For 7 tin-doped crystals that contain nitrogen, the substitution energy and distance to the site's neighbours were calculated with PET-OMat-S, using UPET 0.3.1, and are collected in the table.

```
crystal   crystal structure                                                               defect  substitution energy (eV)  mean distance to neighbours (Å)
GaN             zinc blende                                           Sn-doped, cell of 54 atoms                     7.818                            2.391
ZrTi4N5                C2/m                                           Sn-doped, cell of 30 atoms                     6.320                            2.181
Zr2TaC2N             I4/mmm                                           Sn-doped, cell of 30 atoms                     5.783                            2.329
HfMoCN                 P3m1                                           Sn-doped, cell of 36 atoms                     3.920                            2.460
Re3N                   Amm2  Sn-doped, +3% biaxial strain in the (11-20) plane, cell of 32 atoms                     2.748                            2.868
AlIn3PN3               P3m1                                           Sn-doped, cell of 32 atoms                     0.682                            2.127
Sc5In2N7               Immm                                           Sn-doped, cell of 28 atoms                     0.479                            2.261
```

No clear relation between the distance to the site's neighbours and the substitution energy is seen in this table. The largest distance to the site's neighbours in the table is found for Sn-doped Re3N (2.868 Å), the smallest for Sn-doped AlIn3PN3 (2.127 Å).